This table gives calculated values, not measured ones: the volume per atom, lattice parameter c, lattice parameter b and density of states near the Fermi level of 6 crystals of space group Fmm2 that contain fluorine, obtained with PBE in CP2K.

| crystal | volume per atom (Å³) | c (Å) | b (Å) | DOS within 0.2 eV of the Fermi level (states/eV per atom) |
|---|---|---|---|---|
| Ca2Ru2N3F3 | 18.28 | 7.337 | 13.24 | 0.2 |
| Ba2Ir2N3F3 | 20.29 | 7.313 | 14.17 | 0.4 |
| Ba2Rh2N3F3 | 19.80 | 7.310 | 13.72 | 0.4 |
| Ru2Pb2N3F3 | 18.32 | 7.308 | 13.27 | 0.2 |
| Ba2Ru2N3F3 | 20.20 | 7.283 | 14.37 | 0.2 |
| Sr2Ru2N3F3 | 18.25 | 7.245 | 13.30 | 0.2 |

A larger lattice parameter b tends to go with a larger volume per atom in this table. Ba2Ru2N3F3 departs from this tendency: its lattice parameter b is larger than that of Ba2Ir2N3F3 (14.37 Å against 14.17 Å), yet its volume per atom is smaller (20.20 Å³ against 20.29 Å³).

With only one element exchanged down its group, the lattice parameter b grows step by step: Ca2Ru2N3F3 13.24 Å, Sr2Ru2N3F3 13.30 Å, Ba2Ru2N3F3 14.37 Å. Among the 3 crystals that contain barium, the mean lattice parameter b is 14.09 Å, against 13.27 Å for all other entries. The largest lattice parameter b belongs to Ba2Ru2N3F3 (14.37 Å), the smallest to Ca2Ru2N3F3 (13.24 Å).